**Computed change in volume per atom, maximum gap near the Fermi level and distance to the site's neighbours for point defects in crystals that contain sulfur**

The table lists the change in volume per atom, maximum gap near the Fermi level and distance to the site's neighbours of 8 point defects in crystals that contain sulfur, calculated with PBEsol in the unnamed plane-wave code.

```json
[
  {"crystal": "GeS2", "crystal structure": "I-42d", "defect": "12.5% Te", "change in volume (%)": 5.807, "max. gap near the Fermi level (eV)": 1.4, "mean distance to neighbours (Å)": 2.56},
  {"crystal": "Cu2SiS3", "crystal structure": "Cmc2_1", "defect": "Zn-doped, cell of 36 atoms", "change in volume (%)": 1.127, "max. gap near the Fermi level (eV)": 1.0, "mean distance to neighbours (Å)": 2.32},
  {"crystal": "Ag4SO", "crystal structure": "P-43m", "defect": "N-doped, cell of 24 atoms", "change in volume (%)": -0.679, "max. gap near the Fermi level (eV)": 0.8, "mean distance to neighbours (Å)": 1.99},
  {"crystal": "CdS", "crystal structure": "wurtzite", "defect": "As-doped, cell of 48 atoms", "change in volume (%)": 0.468, "max. gap near the Fermi level (eV)": 0.8, "mean distance to neighbours (Å)": 2.57},
  {"crystal": "Mg2ZnSe2S", "crystal structure": "Cmc2_1", "defect": "Hg-doped, cell of 48 atoms", "change in volume (%)": 1.105, "max. gap near the Fermi level (eV)": 2.2, "mean distance to neighbours (Å)": 2.58},
  {"crystal": "Sc2S3", "crystal structure": "Fddd", "defect": "Y-doped, cell of 40 atoms", "change in volume (%)": 1.251, "max. gap near the Fermi level (eV)": 0.8, "mean distance to neighbours (Å)": 2.67},
  {"crystal": "BeS", "crystal structure": "zinc blende", "defect": "3.7% Br", "change in volume (%)": 0.733, "max. gap near the Fermi level (eV)": 2.9, "mean distance to neighbours (Å)": 2.33},
  {"crystal": "NbCu3S4", "crystal structure": "P-43m", "defect": "Ta-doped, cell of 32 atoms", "change in volume (%)": 0.181, "max. gap near the Fermi level (eV)": 1.6, "mean distance to neighbours (Å)": 2.30}
]
```

Knowing the change in volume per atom of a crystal here says little about its maximum gap near the Fermi level. Zn-doped Cu2SiS3 and Hg-doped Mg2ZnSe2S have nearly the same change in volume per atom, 1.127 % and 1.105 %, but their maximum gap near the Fermi level differs clearly, 1.0 eV against 2.2 eV.